Point defects in crystals that contain cobalt, with calculated maximum atomic spin moment, density of states near the Fermi level and distance to the site's neighbours

Each row holds one of 9 point defects in crystals that contain cobalt. The columns give the maximum atomic spin moment, density of states near the Fermi level and distance to the site's neighbours, calculated with PBE in VASP 6.6.1.

```json
[
  {"crystal": "CoNiSi2", "crystal structure": "Pmm2", "defect": "12.5% Zn", "max. spin moment of an atom (μB)": 0.145, "DOS within 0.4 eV of the Fermi level (states/eV per atom)": 0.375, "mean distance to neighbours (Å)": 2.51},
  {"crystal": "Al2CoNi", "crystal structure": "P4/mmm", "defect": "25% Au", "max. spin moment of an atom (μB)": 0.640, "DOS within 0.4 eV of the Fermi level (states/eV per atom)": 0.463, "mean distance to neighbours (Å)": 2.64},
  {"crystal": "CoSe2", "crystal structure": "Pa-3", "defect": "6.25% Cl", "max. spin moment of an atom (μB)": 0.917, "DOS within 0.4 eV of the Fermi level (states/eV per atom)": 0.562, "mean distance to neighbours (Å)": 2.55},
  {"crystal": "Co6WMo", "crystal structure": "P-6m2", "defect": "8.33% Ni", "max. spin moment of an atom (μB)": 0.371, "DOS within 0.4 eV of the Fermi level (states/eV per atom)": 0.919, "mean distance to neighbours (Å)": 2.54},
  {"crystal": "CoMoGe", "crystal structure": "P-62m", "defect": "Si-doped, cell of 27 atoms", "max. spin moment of an atom (μB)": 0.843, "DOS within 0.4 eV of the Fermi level (states/eV per atom)": 1.004, "mean distance to neighbours (Å)": 2.49},
  {"crystal": "Co3Cu3Pt2", "crystal structure": "P-4m2", "defect": "12.5% Ir", "max. spin moment of an atom (μB)": 1.869, "DOS within 0.4 eV of the Fermi level (states/eV per atom)": 1.045, "mean distance to neighbours (Å)": 2.61},
  {"crystal": "Co", "crystal structure": "fcc", "defect": "3.7% Ni", "max. spin moment of an atom (μB)": 1.672, "DOS within 0.4 eV of the Fermi level (states/eV per atom)": 1.140, "mean distance to neighbours (Å)": 2.49},
  {"crystal": "ScTiCo4", "crystal structure": "F-43m", "defect": "Ta-doped, cell of 24 atoms", "max. spin moment of an atom (μB)": 0.832, "DOS within 0.4 eV of the Fermi level (states/eV per atom)": 1.316, "mean distance to neighbours (Å)": 2.84},
  {"crystal": "TaNbCo4", "crystal structure": "F-43m", "defect": "Mn-doped, cell of 24 atoms", "max. spin moment of an atom (μB)": 1.706, "DOS within 0.4 eV of the Fermi level (states/eV per atom)": 1.476, "mean distance to neighbours (Å)": 2.36}
]
```

A higher density of states near the Fermi level tends to go with a larger maximum atomic spin moment. The rule does not hold for every pair. Ta-doped ScTiCo4 and CoSe2 with 6.25% Cl go against this tendency. Ta-doped ScTiCo4 has the higher density of states near the Fermi level of the two (1.316 states/eV per atom against 0.562 states/eV per atom). Yet its maximum atomic spin moment is smaller (0.832 μB against 0.917 μB). The largest value of the maximum atomic spin moment is 1.869 μB, for Co3Cu3Pt2 with 12.5% Ir. The smallest is 0.145 μB, for CoNiSi2 with 12.5% Zn.